In this exercise we work with 11 crystals of space group P4mm, whose densities of states near the Fermi level were computed at the PBE level in CP2K. Mean atomic masses need no calculation of this kind, since they follow from the formula.

```
crystal      DOS within 0.2 eV of the Fermi level (states/eV per atom)  mean atomic mass (u)
La2Pd3IrSn4                                                       0.62                126.41
La2Pd3IrGe4                                                       0.59                107.98
La2Pd3IrSi4                                                       0.56                 90.16
NiPtIr3Si5                                                        0.52                 97.09
ZrHf2MoN4                                                         0.46                 75.02
Hf2CrWN2                                                          0.46                103.47
Al2Ni2CuPt                                                        0.45                 71.66
Al4NiRhIr2                                                        0.41                 81.75
Al2NiCu                                                           0.31                 44.05
Al3NiRhRu                                                         0.28                 57.27
TaWSi2Ge2                                                         0.25                 94.37
```

Of all entries, La2Pd3IrSn4 shows the highest density of states near the Fermi level (0.62 states/eV per atom), while TaWSi2Ge2 shows the lowest (0.25 states/eV per atom). As a rule, though not without exceptions, a higher mean atomic mass goes together with a higher density of states near the Fermi level in this table. TaWSi2Ge2 runs against this trend. Its mean atomic mass is higher than that of Al2Ni2CuPt (94.37 u against 71.66 u), yet its density of states near the Fermi level is lower (0.25 states/eV per atom against 0.45 states/eV per atom). Averaged over the 3 crystals that contain palladium, the density of states near the Fermi level comes to 0.59 states/eV per atom, compared with 0.39 states/eV per atom for the rest.